For 17 crystals of three elements, minimum direct gap and effective hole mass were computed at the PBE level using CP2K and are summarized in the table. Structural relaxation was performed with r2SCAN+D3(BJ) before the property calculations. The mean atomic mass column is obtained from composition alone, not from the calculations.

| crystal | structure | mean atomic mass (u) | minimum direct gap (eV) | hole mass (mₑ) |
|---|---|---|---|---|
| W3SeS5 | Cm | 88 | 1.802 | 0.69 |
| WSeS | P6_3mc | 98 | 1.690 | 0.73 |
| WMo3S8 | Pmm2 | 61 | 1.547 | 0.73 |
| TaBiC2 | P6_3mc | 103 | 1.442 | 0.46 |
| SiSnS4 | P3m1 | 46 | 1.385 | 0.64 |
| WMoS4 | Cm | 68 | 1.275 | 0.69 |
| MgSn5O6 | Cm | 59 | 1.274 | 0.79 |
| W2TeSe3 | C2/m | 122 | 1.226 | 0.95 |
| Zr2HfSe6 | R-3 | 93 | 1.112 | 0.49 |
| WSeS | P3m1 | 98 | 1.072 | 1.03 |
| W2MoS6 | Cm | 73 | 1.056 | 0.81 |
| HfSeS | Cm | 97 | 1.000 | 0.30 |
| SnPbS4 | P3m1 | 76 | 0.925 | 0.99 |
| Hf3Se5S | Cm | 107 | 0.866 | 0.26 |
| ZrHf3Se8 | C2/m | 105 | 0.650 | 0.51 |
| TiSnS4 | P3m1 | 49 | 0.576 | 0.24 |
| Hf2TiS6 | C2/m | 66 | 0.502 | 0.69 |

Among the listed crystals, minimum direct gap is largest for W3SeS5 (1.802 eV) and smallest for Hf2TiS6 (0.502 eV). No clear relation between minimum direct gap and effective hole mass is apparent in this set. For the subset of 5 crystals that contain hafnium, the mean minimum direct gap is 0.826 eV. For the remaining crystals it is 1.272 eV.